Mean nearest-neighbour distance and formation energy for a set of crystals that contain tungsten

We calculated the mean nearest-neighbour distance and formation energy of 10 crystals that contain tungsten with PBEsol. The calculations used Quantum ESPRESSO. The table gives the results. The mean atomic mass follows directly from the composition. It is not computed.

| crystal | structure | mean nearest-neighbour distance (Å) | formation energy (eV/atom) | mean atomic mass (u) |
|---|---|---|---|---|
| NbWO4 | Pmn2_1 | 1.98 | -2.262 | 56.8 |
| HfWSi4Sn2O16 | P-4m2 | 1.71 | -2.419 | 40.3 |
| WS3 | P4/ncc | 2.20 | -0.343 | 70.0 |
| TiIrW2O8 | Cmm2 | 1.94 | -1.976 | 61.3 |
| NbCo6W | P-6m2 | 2.45 | -0.154 | 78.8 |
| WMoO6 | Cmmm | 1.90 | -2.044 | 47.0 |
| WC | wurtzite | 1.97 | 0.483 | 97.9 |
| Pt3Ir5WMo7 | Pm | 2.69 | -0.364 | 150.1 |
| WSi2 | P6/mmm | 2.51 | 0.246 | 80.0 |
| HfWO4 | P4/mmm | 2.13 | -2.507 | 71.1 |

Mean atomic mass and formation energy mostly rise together. A higher mean atomic mass usually comes with a higher formation energy. HfWO4 and WMoO6 go against this trend. The mean atomic mass of HfWO4 is higher (71.1 u against 47.0 u). Yet its formation energy is lower: -2.507 eV/atom against -2.044 eV/atom. Pt3Ir5WMo7 and NbCo6W form another counterexample. The mean atomic mass of Pt3Ir5WMo7 is higher (150.1 u against 78.8 u), while its formation energy is lower (-0.364 eV/atom against -0.154 eV/atom). The mean formation energy is -2.242 eV/atom among the 5 crystals that contain oxygen and -0.026 eV/atom among the remaining ones. The formation energy is highest for WC, at 0.483 eV/atom, and lowest for HfWO4, at -2.507 eV/atom.